Table of outward shift of the neighbours and maximum shift of a host atom for copper vacancies

Each of the 7 copper vacancies in the table has its outward shift of the neighbours and maximum shift of a host atom from a calculation with LDA, run in CP2K.

```
crystal,crystal structure,defect,mean outward shift of neighbours (Å),max. shift of a host atom (Å)
Cu2ZnSnS4,I-42m,"Cu vacancy, cell of 31 atoms",-0.085,0.09
CuI,zinc blende,"Cu vacancy, cell of 31 atoms",-0.074,0.07
Cu3Sn,P6_3/mmc,"Cu vacancy, cell of 23 atoms",-0.025,0.11
TiAl4Cu,I-4m2,"Cu vacancy, cell of 23 atoms",-0.012,0.08
CdCu3S4,P3m1,"Cu vacancy (site 2 of 3), cell of 31 atoms",0.031,0.24
NaCuAs,P6_3/mmc,"Cu vacancy, cell of 23 atoms",0.106,0.11
Mg3CuO4,Pm-3m,"Cu vacancy, cell of 31 atoms",0.187,0.19
```

In general, the outward shift of the neighbours is larger where the maximum shift of a host atom is larger, though not in every case. The tendency does not hold for the Cu vacancy in Cu2ZnSnS4 and the Cu vacancy in CuI. The maximum shift of a host atom of the Cu vacancy in Cu2ZnSnS4 is larger (0.09 Å against 0.07 Å), but its outward shift of the neighbours is smaller (-0.085 Å against -0.074 Å).